Crystals that contain tin: volume per atom and density

Here we give the volume per atom and density of 9 crystals that contain tin. The values come from PBE calculations in GPAW. Note one point about the mean atomic mass. It is taken from the formula, not calculated.

| crystal | mean atomic mass (u) | volume per atom (Å³) | density (g/cm³) |
|---|---|---|---|
| SnPbTe3 (R3m) | 141.7 | 33.491 | 7.0 |
| SnPb (rock salt) | 163.0 | 31.696 | 8.5 |
| HfSnSe4 (P4/mmm) | 102.2 | 25.196 | 6.7 |
| GeSn2C (P6_3mc) | 80.5 | 22.618 | 5.9 |
| In3Pd3Sn2 (R3m) | 112.6 | 22.524 | 8.3 |
| Si9SnC2 (P3) | 33.0 | 17.487 | 3.1 |
| Co3Sn2S2 (R-3m) | 68.3 | 15.764 | 7.2 |
| MgCd2SnO4 (P4mm) | 54.0 | 15.322 | 5.8 |
| SrSnO3 (Pnma) | 50.9 | 13.682 | 6.2 |

The density and the mean atomic mass tend to rise together. A higher density usually comes with a higher mean atomic mass. Compare Co3Sn2S2 and HfSnSe4: density 7.2 g/cm³ and 6.7 g/cm³, mean atomic mass 68.3 u and 102.2 u. Here the crystal with the higher density has the lower mean atomic mass, against the trend. In HfSnSe4 each atom takes up 25.196 Å³. In Co3Sn2S2 it takes up 15.764 Å³. This difference explains why HfSnSe4 is the less dense crystal, even with its heavier atoms. Density is simply mean atomic mass divided by volume per atom. Of all crystals here, SnPb has the highest density. Its value is 8.5 g/cm³. The lowest density belongs to Si9SnC2, with 3.1 g/cm³.